Table of formation energy and minimum optical phonon frequency: crystals that contain molybdenum

The following table holds 9 crystals that contain molybdenum together with their formation energy and minimum optical phonon frequency, all calculated by me with LDA in the unnamed code.

| crystal | formation energy (eV/atom) | min. optical phonon at Γ (cm⁻¹) |
|---|---|---|
| InMo3S3 (P6_3/m) | -0.633 | 40.6 |
| InMo3Te3 (P6_3/m) | -0.223 | 40.1 |
| WMoO6 (P42_12) | -2.339 | -237.1 |
| WMo2C3 (P-6m2) | -0.234 | 171.9 |
| Nb3Co7Mo3 (R3m) | -0.204 | 95.0 |
| InMo3Se3 (P6_3/m) | -0.438 | 41.2 |
| Nb2MoN3 (Cmcm) | -1.214 | 190.4 |
| WMoO4 (Cmmm) | -2.281 | 135.0 |
| MoSiC2 (P6_3mc) | 0.288 | 77.0 |

In this table I find no clear relation between the minimum optical phonon frequency and the formation energy. I find the highest formation energy for MoSiC2 (0.288 eV/atom) and the lowest for WMoO6 (-2.339 eV/atom). When I follow one element down its group, the formation energy increases without exception: InMo3S3 -0.633 eV/atom, InMo3Se3 -0.438 eV/atom, InMo3Te3 -0.223 eV/atom. Where the table gives a negative phonon frequency, the frequency is in fact imaginary. I take this to mean that the structure cannot be stable in this form.